### Table of minimum direct gap and effective electron mass, crystals that contain oxygen

Calculations with optB86b-vdW in VASP 6.6.1 gave the minimum direct gap and effective electron mass shown here. The set covers 6 crystals that contain oxygen. Relaxation of the structures preceded these runs and used LDA.

\begin{tabular}{lrrr}
\hline
crystal & structure & minimum direct gap (eV) & electron mass (mₑ) \\
\hline
NaTaNbCuO6 & R3 & 0.87 & 0.852 \\
KNaTaNbO6 & R3 & 2.34 & 0.566 \\
Sr3HfTi2O9 & P-3m1 & 2.55 & 0.597 \\
Sr3Ti2SnO9 & P-3m1 & 2.77 & 1.159 \\
Sr3Ti2PbO9 & P-3m1 & 2.81 & 0.539 \\
NaLiTaNbO6 & R3 & 3.33 & 1.089 \\
\hline
\end{tabular}

Of all entries, NaLiTaNbO6 shows the largest minimum direct gap, 3.33 eV. At the other end is NaTaNbCuO6, with 0.87 eV. The minimum direct gap gives no useful guide to the effective electron mass for these crystals. Sr3Ti2SnO9 and Sr3Ti2PbO9 nearly match in minimum direct gap (2.77 eV, 2.81 eV). In effective electron mass they are well apart (1.159 mₑ, 0.539 mₑ).